I calculated the formation energy, maximum atomic spin moment and elastic constant C12 of 8 crystals of space group R-3 that contain oxygen with PBEsol in the unnamed code, and the table below lists the results.

```
crystal    formation energy (eV/atom)  max. spin moment of an atom (μB)  C12 (GPa)
La2InFeO6                      -2.449                               3.9     404.73
La2MnCoO6                      -2.536                               2.6     162.55
La2MnZnO6                      -2.661                               2.5     162.49
La2MnNiO6                      -2.536                               2.6     161.31
Ba2LaRuO6                      -2.456                               1.5     136.07
Ca2LaRuO6                      -2.428                               1.5     111.34
Sr2LaRuO6                      -2.429                               1.5     109.97
MnCoC2O6                       -1.291                               4.1     106.97
```

I see the formation energy and the elastic constant C12 moving in opposite directions in most cases: a crystal with a higher formation energy usually has a lower elastic constant C12. Compare La2InFeO6 with La2MnNiO6: the first has the higher formation energy (-2.449 eV/atom against -2.536 eV/atom) and still the higher elastic constant C12 (404.73 GPa against 161.31 GPa). The formation energy hardly differs between La2InFeO6 (-2.449 eV/atom) and Ca2LaRuO6 (-2.428 eV/atom), while the elastic constant C12 does, 404.73 GPa against 111.34 GPa.

Whether all of these crystals can be made is not something these calculations show. Some of them have only been proposed on paper.